Distance to the site's neighbours and maximum gap near the Fermi level of point defects in crystals that contain oxygen

For 14 point defects in crystals that contain oxygen, the distance to the site's neighbours and maximum gap near the Fermi level were calculated with PBEsol in GPAW and are given in the table.

```
crystal    crystal structure                                                              defect  mean distance to neighbours (Å)  max. gap near the Fermi level (eV)
BaSnO3                I4/mcm                                          Cl-doped, cell of 30 atoms                            2.436                                0.49
GeO2                  rutile                                           N-doped, cell of 24 atoms                            1.922                                0.59
W3MoO12                 Pmm2                                          Ta-doped, cell of 32 atoms                            1.934                                0.64
MgZn3O4                 P3m1  Al-doped, −2% biaxial strain in the (0001) plane, cell of 32 atoms                            1.811                                1.15
Al2CO                  P-6m2                                          Sn-doped, cell of 32 atoms                            2.168                                1.24
Sr2HfTiO6               I4/m                                                             16.7% N                            2.064                                1.63
CaMoO4                I4_1/a                                                             12.5% N                            1.823                                2.10
ScTa2AlO8               Imm2                                          Nb-doped, cell of 36 atoms                            1.991                                2.54
SiGeN2O                   Cm                                                             8.33% S                            2.229                                2.76
Al4SnO8                 C2/m                                          Cl-doped, cell of 39 atoms                            2.438                                3.01
Ba2LaNbO6               C2/m                                                            8.33% Cl                            2.619                                3.17
BaZrO3      cubic perovskite                                           K-doped, cell of 35 atoms                            3.010                                3.25
HfO2                P4_2/nmc                       25% Si, +3% biaxial strain in the (001) plane                            1.703                                3.80
SiO2                I4_1/amd                                           B-doped, cell of 30 atoms                            1.813                                5.68
```

Distance to the site's neighbours ranges from 1.703 Å for HfO2 with 25% Si to 3.010 Å for K-doped BaZrO3. Maximum gap near the Fermi level does not follow distance to the site's neighbours in any clear way across these crystals.